**Films that contain platinum compared by maximum atomic spin moment and density of states near the Fermi level**

The table below lists the maximum atomic spin moment and density of states near the Fermi level of 6 films that contain platinum, all calculated with revPBE in FLEUR. All calculations start from crystal structures relaxed with PBEsol.

<table>
<tr><th>crystal</th><th>crystal structure</th><th>film</th><th>max. spin moment of an atom (μB)</th><th>DOS within 0.2 eV of the Fermi level (states/eV per atom)</th></tr>
<tr><td>MnPt3(111)</td><td>Cu3Au type</td><td>6.7 Å</td><td>4.01</td><td>1.1</td></tr>
<tr><td>Mn2PtIr(001)</td><td>C2/m</td><td>4.3 Å</td><td>3.53</td><td>1.1</td></tr>
<tr><td>FePt(11-20)</td><td>R-3m</td><td>9.4 Å</td><td>3.06</td><td>0.9</td></tr>
<tr><td>Fe2Ni3Pt3(111)</td><td>–</td><td>8 Å, Pt at the surface</td><td>2.96</td><td>0.8</td></tr>
<tr><td>CoPt(111)</td><td>–</td><td>8 Å, Pt at the surface</td><td>1.80</td><td>0.9</td></tr>
<tr><td>VPt3(111)</td><td>Cu3Au type</td><td>6.7 Å</td><td>1.31</td><td>1.2</td></tr>
</table>

We looked for a connection between the maximum atomic spin moment and the density of states near the Fermi level in these data, but there is no clear one. Of all the crystals in the table, MnPt3(111) has the largest maximum atomic spin moment at 4.01 μB, while VPt3(111) has the smallest maximum atomic spin moment at 1.31 μB.